The table below lists the calculated gap between filled and empty levels and maximum atomic spin moment of 11 point defects in crystals that contain silicon. All values were obtained with PBE in VASP. Before these calculations, the structures were relaxed with a different method, r2SCAN.

```
crystal     crystal structure                                       defect  gap between filled and empty levels (eV)  max. spin moment of an atom (μB)
ZnCdSiGeO6                 R3                   Al-doped, cell of 40 atoms                                     0.000                              0.07
SiSn                 wurtzite                   Co-doped, cell of 36 atoms                                     0.000                              1.09
Si3Ge                    P3m1  Si vacancy (site 6 of 12), cell of 47 atoms                                     0.000                              0.00
SiGeSn2O8                  P2   Sn vacancy (site 1 of 2), cell of 47 atoms                                     0.000                              0.55
Si5GeN8                    Pm                                       20% Ga                                     0.000                              0.31
Si2GeN4                    P1   Si vacancy (site 8 of 8), cell of 27 atoms                                     0.039                              0.64
ScInSi2O7                  C2                 Si vacancy, cell of 32 atoms                                     0.051                              0.83
TiSiC2                   P3m1                    P-doped, cell of 48 atoms                                     0.076                              0.16
ScTaSi2O8               I-4m2                   Sb-doped, cell of 36 atoms                                     0.127                              0.19
Si3GeO8                    C2                   Sb-doped, cell of 48 atoms                                     0.699                              0.22
ZrSiO4                     C2                                       25% Ga                                     0.768                              0.40
```

The 6 crystals that contain oxygen have a mean gap between filled and empty levels of 0.274 eV, the others one of 0.023 eV. Knowing the gap between filled and empty levels of one of these crystals says little about its maximum atomic spin moment.